For 9 crystals of three elements, the maximum zone-centre phonon frequency without LO shift, mean nearest-neighbour distance and shear modulus were calculated with PET-MAD-S 1.6 using UPET 0.3.1, and the results are given below.

| crystal | structure | max. phonon at Γ, no LO shift (cm⁻¹) | mean nearest-neighbour distance (Å) | shear modulus (GPa) |
|---|---|---|---|---|
| SrLaCd4 | F-43m | 155 | 3.20 | 32 |
| TaRuGe | P4/nmm | 268 | 2.62 | 96 |
| GaIn4P5 | Imm2 | 352 | 2.48 | 34 |
| TaAl6W | P4/mmm | 381 | 2.69 | 90 |
| Si3Ge4Pb | R3m | 398 | 2.44 | 36 |
| ZrHfSi2 | P2_1/m | 403 | 2.57 | 90 |
| YScN2 | P4/mmm | 514 | 2.36 | 136 |
| VW2N3 | R32 | 555 | 2.14 | 150 |
| Cd2Bi2O7 | C2/m | 720 | 2.05 | 22 |

The maximum zone-centre phonon frequency without LO shift and the mean nearest-neighbour distance tend to move in opposite directions: a higher maximum zone-centre phonon frequency without LO shift usually goes with a smaller mean nearest-neighbour distance. TaAl6W and TaRuGe go against this tendency. The maximum zone-centre phonon frequency without LO shift of TaAl6W is higher (381 cm⁻¹ against 268 cm⁻¹), yet its mean nearest-neighbour distance is larger: 2.69 Å against 2.62 Å. SrLaCd4 has the largest mean nearest-neighbour distance, 3.20 Å, while Cd2Bi2O7 has the smallest, 2.05 Å.